In a series of unnamed-code calculations with r2SCAN, the work function, maximum atomic spin moment and density of states near the Fermi level were determined for 7 films with (100) faces that contain oxygen, and the table summarizes the outcome. The geometries entering the calculations had been obtained earlier by relaxation with PBE.

| crystal | crystal structure | film | work function (eV) | max. spin moment of an atom (μB) | DOS within 0.2 eV of the Fermi level (states/eV per atom) |
|---|---|---|---|---|---|
| TiVO4(100) | Pmn2_1 | 8.7 Å | 4.680 | 0.915 | 0.2 |
| LiLaVO4(100) | P4/nmm | 7.6 Å | 3.249 | 0.779 | 0.2 |
| TiNbO4(100) | I-4m2 | 5.9 Å | 3.711 | 0.210 | 0.2 |
| V2SO3(100) | – | 9 Å, S at the surface | 6.230 | 1.170 | 0.3 |
| V2SeO3(100) | – | 9 Å, Se at the surface | 5.480 | 1.210 | 0.3 |
| VO2(100) | P4_2/mnm | 13.7 Å | 6.061 | 1.059 | 0.4 |
| VTeO(100) | Cmmm | 12.8 Å | 5.204 | 1.643 | 0.5 |

A general tendency emerges from the data, in that a higher density of states near the Fermi level is usually found in crystals with a larger maximum atomic spin moment. An exception to the trend appears when V2SeO3(100) is compared with VO2(100). The maximum atomic spin moment of V2SeO3(100), 1.210 μB, is larger than that of VO2(100), 1.059 μB, and still its density of states near the Fermi level is lower, 0.3 states/eV per atom against 0.4 states/eV per atom.